## Net spin moment per atom, mean nearest-neighbour distance and density of states near the Fermi level for a set of films with (101) faces

Each row of the table is one of 10 films with (101) faces, and the columns give its net spin moment per atom, mean nearest-neighbour distance and density of states near the Fermi level. The numbers were calculated in GPAW with PBEsol.

```json
[
  {"crystal": "MnPt(101)", "crystal structure": "P4/mmm", "film": "8.9 Å", "net moment per atom (μB)": 2.2, "mean nearest-neighbour distance (Å)": 2.62, "DOS within 0.2 eV of the Fermi level (states/eV per atom)": 0.60},
  {"crystal": "Fe2B(101)", "crystal structure": "I4/mcm", "film": "4.8 Å", "net moment per atom (μB)": 1.4, "mean nearest-neighbour distance (Å)": 2.05, "DOS within 0.2 eV of the Fermi level (states/eV per atom)": 0.82},
  {"crystal": "LaMn2Ge2(101)", "crystal structure": "I4/mmm", "film": "3.8 Å", "net moment per atom (μB)": 1.2, "mean nearest-neighbour distance (Å)": 2.53, "DOS within 0.2 eV of the Fermi level (states/eV per atom)": 0.86},
  {"crystal": "LaMn2Si2(101)", "crystal structure": "I4/mmm", "film": "11.1 Å", "net moment per atom (μB)": 0.8, "mean nearest-neighbour distance (Å)": 2.47, "DOS within 0.2 eV of the Fermi level (states/eV per atom)": 0.79},
  {"crystal": "CsFe2As2(101)", "crystal structure": "I4/mmm", "film": "7.2 Å", "net moment per atom (μB)": 0.6, "mean nearest-neighbour distance (Å)": 2.55, "DOS within 0.2 eV of the Fermi level (states/eV per atom)": 0.81},
  {"crystal": "BaFe2As2(101)", "crystal structure": "I4/mmm", "film": "7.5 Å", "net moment per atom (μB)": 0.6, "mean nearest-neighbour distance (Å)": 2.51, "DOS within 0.2 eV of the Fermi level (states/eV per atom)": 0.80},
  {"crystal": "BaCo2As2(101)", "crystal structure": "I4/mmm", "film": "3.7 Å", "net moment per atom (μB)": 0.4, "mean nearest-neighbour distance (Å)": 2.47, "DOS within 0.2 eV of the Fermi level (states/eV per atom)": 0.99},
  {"crystal": "LaCo2As2(101)", "crystal structure": "I4/mmm", "film": "3.7 Å", "net moment per atom (μB)": 0.2, "mean nearest-neighbour distance (Å)": 2.38, "DOS within 0.2 eV of the Fermi level (states/eV per atom)": 0.93},
  {"crystal": "LaCo2P2(101)", "crystal structure": "I4/mmm", "film": "7.1 Å", "net moment per atom (μB)": 0.0, "mean nearest-neighbour distance (Å)": 2.31, "DOS within 0.2 eV of the Fermi level (states/eV per atom)": 0.61},
  {"crystal": "SrCo2As2(101)", "crystal structure": "I4/mmm", "film": "7.4 Å", "net moment per atom (μB)": 0.0, "mean nearest-neighbour distance (Å)": 2.43, "DOS within 0.2 eV of the Fermi level (states/eV per atom)": 0.56}
]
```

In this table the density of states near the Fermi level and the mean nearest-neighbour distance show no clear relation. The density of states near the Fermi level ranges from 0.56 states/eV per atom for SrCo2As2(101) to 0.99 states/eV per atom for BaCo2As2(101). With densities of states near the Fermi level of 0.82 states/eV per atom and 0.81 states/eV per atom, Fe2B(101) and CsFe2As2(101) are nearly alike in this respect. Their mean nearest-neighbour distances, however, are 2.05 Å and 2.55 Å.